Table of band gaps for crystals that contain caesium

The data set covers 13 crystals that contain caesium. Their band gaps are computed values, from HSE06 calculations run in the unnamed plane-wave code. The crystal structures had been relaxed beforehand with r2SCAN, not with the method used for these calculations. The mean atomic mass is not a calculated result. It follows directly from the chemical formula.

```
crystal,mean atomic mass (u),band gap (eV)
CsLiZnF4 (P4/mmm),40,6.2
CsLiCdF4 (P4/mmm),47,5.0
CsSn2Cl5 (I4/mcm),68,3.9
CsKSn4Cl10 (I422),63,3.9
CsPbBr3 (Pnma),116,3.7
CsRbPb2Br6 (Pmn2_1),111,3.7
CsRb3Pb4Br12 (Pm),109,3.7
CsNbO3 (P4mm),55,3.0
CsYO2 (P6_3/mmc),63,2.4
Cs3KNa4Se4 (P-43m),70,2.4
CsNaSe (half-Heusler),78,2.4
Cs2Sn2Br3Cl3 (Pmm2),85,1.4
CsLiCoF4 (P4/mmm),39,0.0
```

The band gap of a crystal here gives little indication of its mean atomic mass. The largest band gap in the table belongs to CsLiZnF4 (6.2 eV), and the smallest to CsLiCoF4 (0.0 eV).